# Crystals of space group Amm2: density and bulk modulus

The table below gives density and bulk modulus for 8 crystals of space group Amm2, all calculated with PET-OMat-S using UPET.

| crystal | density (g/cm³) | bulk modulus (GPa) |
|---|---|---|
| Ni2Pt4Si3 | 13.3 | 192.76 |
| In7Au4Bi | 9.7 | 47.38 |
| In4SbAs2P | 5.2 | 45.66 |
| Mg7ZnTe2Se6 | 3.5 | 42.15 |
| Al4CoNiPt2 | 9.5 | 164.55 |
| KHf2BiO6 | 8.1 | 136.16 |
| In3Ag5 | 9.2 | 63.12 |
| La2AuPt3Sn4 | 10.7 | 93.45 |

I see a general tendency for a higher bulk modulus to go with a higher density. One case against the trend: for KHf2BiO6 the bulk modulus is 136.16 GPa and the density is 8.1 g/cm³, for In7Au4Bi the bulk modulus is 47.38 GPa and the density is 9.7 g/cm³. The higher bulk modulus here comes with the lower density.

Of all entries, Ni2Pt4Si3 has the highest bulk modulus, at 192.76 GPa, and Mg7ZnTe2Se6 has the lowest, at 42.15 GPa. Averaged over the 3 crystals that contain platinum, the bulk modulus is 150.25 GPa, against 66.89 GPa for the rest.